Point defects in crystals that contain titanium: maximum shift of a host atom, defect formation energy and density of states near the Fermi level

None of the values below were measured. The maximum shift of a host atom, defect formation energy and density of states near the Fermi level of these 7 point defects in crystals that contain titanium were calculated with PBEsol in the unnamed code.

```json
[
  {"crystal": "Ti2WMoSi4", "crystal structure": "Pmm2", "defect": "W-on-Ti antisite (next to 4 Mo, 6 Si and 2 Ti), cell of 32 atoms", "max. shift of a host atom (Å)": 0.0, "defect formation energy (eV)": 1.23, "DOS within 0.4 eV of the Fermi level (states/eV per atom)": 0.451},
  {"crystal": "Ti3Sn", "crystal structure": "Cu3Au type", "defect": "Ti-on-Sn antisite, cell of 32 atoms", "max. shift of a host atom (Å)": 0.1, "defect formation energy (eV)": 1.57, "DOS within 0.4 eV of the Fermi level (states/eV per atom)": 1.381},
  {"crystal": "ZrTi3Mo4Si8", "crystal structure": "C2", "defect": "Zr-on-Ti antisite (site 1 of 2), cell of 32 atoms", "max. shift of a host atom (Å)": 0.1, "defect formation energy (eV)": 0.16, "DOS within 0.4 eV of the Fermi level (states/eV per atom)": 0.602},
  {"crystal": "ZrTi3Si8", "crystal structure": "Amm2", "defect": "Si vacancy (next to 4 Si, 3 Ti and 1 Zr), cell of 35 atoms", "max. shift of a host atom (Å)": 0.1, "defect formation energy (eV)": 1.54, "DOS within 0.4 eV of the Fermi level (states/eV per atom)": 0.300},
  {"crystal": "Hf2TiVO8", "crystal structure": "P2/m", "defect": "O vacancy (next to 2 Hf and 1 V), cell of 23 atoms", "max. shift of a host atom (Å)": 0.2, "defect formation energy (eV)": 5.56, "DOS within 0.4 eV of the Fermi level (states/eV per atom)": 0.316},
  {"crystal": "Ti3Al2Mo", "crystal structure": "P-3m1", "defect": "Al vacancy, cell of 53 atoms", "max. shift of a host atom (Å)": 0.3, "defect formation energy (eV)": 2.65, "DOS within 0.4 eV of the Fermi level (states/eV per atom)": 0.648},
  {"crystal": "Ti2Al3Co", "crystal structure": "Pmm2", "defect": "Al vacancy (site 5 of 6), cell of 47 atoms", "max. shift of a host atom (Å)": 0.5, "defect formation energy (eV)": 2.36, "DOS within 0.4 eV of the Fermi level (states/eV per atom)": 0.768}
]
```

The O vacancy in Hf2TiVO8 tops the list for defect formation energy with 5.56 eV, while the Zr-on-Ti antisite in ZrTi3Mo4Si8 comes last with 0.16 eV. As a rule, maximum shift of a host atom and defect formation energy rise together in this table. The Al vacancy in Ti2Al3Co and the O vacancy in Hf2TiVO8 go against this tendency. The Al vacancy in Ti2Al3Co has the larger maximum shift of a host atom (0.5 Å against 0.2 Å), yet its defect formation energy is lower than that of the O vacancy in Hf2TiVO8: 2.36 eV compared with 5.56 eV. Split the table in two. The 3 crystals that contain silicon average 0.98 eV in defect formation energy, the remainder 3.03 eV. Each defect is neutral, and its energy assumes that atoms are exchanged with the pure elements.